**Table of minimum direct gap, electron affinity and surface energy for films with (10-10) faces**

For 15 films with (10-10) faces, the minimum direct gap, electron affinity and surface energy were calculated in Quantum ESPRESSO with PBE, and the table collects the results.

| crystal | crystal structure | film | minimum direct gap (eV) | electron affinity (eV) | surface energy (J/m²) |
|---|---|---|---|---|---|
| Si5PbC6(10-10) | P31m | 4.8 Å | 0.5 | 5.243 | 2.476 |
| Al5GaN6(10-10) | P31m | 14.1 Å | 2.9 | 2.947 | 2.191 |
| ScAlN2(10-10) | R-3m | 3.5 Å | 1.8 | 2.749 | 2.043 |
| Zn3Si2GeN6(10-10) | P31m | 4.7 Å | 1.0 | 4.628 | 1.302 |
| AlP(10-10) | wurtzite | 10.1 Å | 2.0 | 3.858 | 0.785 |
| Al3In3Sb2AsP3(10-10) | P31m | 6.3 Å | 1.0 | 4.535 | 0.375 |
| InSb(10-10) | wurtzite | 8.1 Å | 0.7 | 3.900 | 0.296 |
| LuF3(10-10) | P-3m1 | 6.7 Å | 7.2 | 1.983 | 0.273 |
| CdSn2Te3(10-10) | P-3m1 | 11.6 Å | 0.6 | 4.358 | 0.258 |
| MgTe(10-10) | wurtzite | 4.0 Å | 2.9 | 2.965 | 0.248 |
| CdTe(10-10) | wurtzite | 8.1 Å | 1.4 | 3.970 | 0.175 |
| K2TiF6(10-10) | P-3m1 | 15.1 Å | 4.8 | 2.661 | 0.174 |
| HgS(10-10) | wurtzite | 14.7 Å | 0.3 | 5.283 | 0.146 |
| CsCdBr3(10-10) | P6_3/mmc | 13.7 Å | 3.0 | 2.799 | 0.064 |
| CuCl(10-10) | wurtzite | 13.3 Å | 1.1 | 4.214 | -0.131 |

Of all entries, the minimum direct gap was largest for LuF3(10-10) (7.2 eV) and smallest for HgS(10-10) (0.3 eV). Where the electron affinity was larger, the minimum direct gap was usually smaller. One exception was MgTe(10-10): its electron affinity was larger than that of ScAlN2(10-10) (2.965 eV against 2.749 eV), yet its minimum direct gap was larger (2.9 eV against 1.8 eV).